**Mean nearest-neighbour distance and formation energy of crystals that contain selenium**

Listed below are 13 crystals that contain selenium, each with its mean nearest-neighbour distance and formation energy, all calculated with PET-OMat-S as implemented in UPET.

| crystal | mean nearest-neighbour distance (Å) | formation energy (eV/atom) |
|---|---|---|
| Ag8SeS3 (Pm-3m) | 2.7115 | -0.01 |
| CrGe2Se2S (Immm) | 2.6414 | -0.21 |
| IrSe2 (C2/m) | 2.4839 | -0.30 |
| ZnSn2Te2Se (P3m1) | 2.8569 | -0.30 |
| SnPb3TeSe2S (Fmmm) | 3.0469 | -0.47 |
| In2Se3 (Cc) | 2.6013 | -0.53 |
| Pb2SeS (P4/nmm) | 3.0025 | -0.55 |
| Cd3TeSe2 (P3m1) | 2.7140 | -0.56 |
| Zn2TeSe (R3m) | 2.5362 | -0.57 |
| Zn4TeSe2S (P1) | 2.4495 | -0.65 |
| BaAu2Se2 (I4/mmm) | 2.9417 | -0.65 |
| Li3AuSe2 (Cmme) | 2.4007 | -0.81 |
| Y2Se3 (Immm) | 2.8580 | -1.90 |

SnPb3TeSe2S stands at the upper end of the range, with a mean nearest-neighbour distance of 3.0469 Å, and Li3AuSe2 at the lower end, with 2.4007 Å. The table offers no clear connection between the mean nearest-neighbour distance of a crystal and its formation energy. With a mean nearest-neighbour distance of 2.8569 Å, ZnSn2Te2Se closely matches Y2Se3 (2.8580 Å), but the formation energy of ZnSn2Te2Se, -0.30 eV/atom, is clearly distinct from the -1.90 eV/atom of Y2Se3.